Table of shear modulus and maximum zone-centre phonon frequency without LO shift for crystals of space group P4mm

The table lists shear modulus and maximum zone-centre phonon frequency without LO shift for 9 crystals of space group P4mm, calculated with PET-OMAD-S in UPET. These calculations do not show whether all of these crystals can be made. Some exist only on paper.

```
crystal     shear modulus (GPa)  max. phonon at Γ, no LO shift (cm⁻¹)
BaTiAg2Sb4                 17.7                                198.67
Hf2Zn3Rh3                  63.1                                220.50
CaSc2Sn2                   10.6                                250.45
Ti2CuAg                    56.6                                301.88
CaSc2Ge2                   10.1                                312.78
Mg2ZnCuS4                  47.5                                315.75
Hf3WCN3                   137.2                                624.52
YMg2PC                     50.6                                666.62
Sr2H2BrCl                  21.1                                944.65
```

Across the table, shear modulus and maximum zone-centre phonon frequency without LO shift vary without a clear relation. Of all entries, Hf3WCN3 has the highest shear modulus and CaSc2Ge2 the lowest shear modulus, at 137.2 GPa and 10.1 GPa.